## A table of surface energy and mean nearest-neighbour distance for films with (10-10) faces

Here we present surface energy and mean nearest-neighbour distance for 9 films with (10-10) faces, all calculated with CHGNet 0.3.0 in the chgnet package.

```
crystal         crystal structure    film  surface energy (J/m²)  mean nearest-neighbour distance (Å)
TiPdGe(10-10)               P-62m   7.6 Å                    0.9                                 2.56
ZnS(10-10)                 P6_3mc   4.4 Å                    0.6                                 2.22
Ag(10-10)                P6_3/mmc   7.6 Å                    0.5                                 2.89
NiTe(10-10)             NiAs type   3.4 Å                    0.5                                 2.60
FeTe(10-10)             NiAs type   3.6 Å                    0.4                                 2.63
CuBi(10-10)             NiAs type   3.8 Å                    0.4                                 2.65
FeSe(10-10)             NiAs type  13.3 Å                    0.3                                 2.51
PdTe2(10-10)            CdI2 type  14.1 Å                    0.2                                 2.70
Mg4PBr5(10-10)              P-62m  20.4 Å                    0.1                                 2.59
```

The mean nearest-neighbour distance does not follow the surface energy in any obvious way here. Ag(10-10) shows the largest mean nearest-neighbour distance in the table, at 2.89 Å, while ZnS(10-10) shows the smallest, at 2.22 Å.